Computed formation energy and maximum zone-centre phonon frequency without LO shift of crystals that contain tungsten

We run PBE calculations in the unnamed plane-wave code on 10 crystals that contain tungsten and collect their formation energy and maximum zone-centre phonon frequency without LO shift in the table below.

| crystal | formation energy (eV/atom) | max. phonon at Γ, no LO shift (cm⁻¹) |
|---|---|---|
| TiWO5 (Amm2) | -2.43 | 826.9 |
| CsInWMoO8 (P3m1) | -2.06 | 975.0 |
| ZnWO3 (C2/m) | -1.61 | 732.7 |
| Hf2TiWC4 (C2/m) | -0.73 | 707.0 |
| TaW2N3 (P-6m2) | -0.40 | 484.4 |
| ZrW2N3 (I4/mmm) | -0.39 | 597.9 |
| AlWMo2N4 (Cm) | -0.36 | 767.3 |
| VWSe4 (Cmmm) | -0.31 | 288.1 |
| WSiAs (P4/nmm) | -0.07 | 434.3 |
| WMo (Cmmm) | 0.00 | 242.4 |

The maximum zone-centre phonon frequency without LO shift runs from 242.4 cm⁻¹ for WMo up to 975.0 cm⁻¹ for CsInWMoO8. When the formation energy goes up, the maximum zone-centre phonon frequency without LO shift mostly goes down. Compare AlWMo2N4 with Hf2TiWC4. With -0.36 eV/atom against -0.73 eV/atom, AlWMo2N4 has the higher formation energy, yet its maximum zone-centre phonon frequency without LO shift of 767.3 cm⁻¹ comes out higher than the 707.0 cm⁻¹ we find for Hf2TiWC4. We get a mean maximum zone-centre phonon frequency without LO shift of 844.9 cm⁻¹ for the 3 crystals that contain oxygen and 503.1 cm⁻¹ for all the others.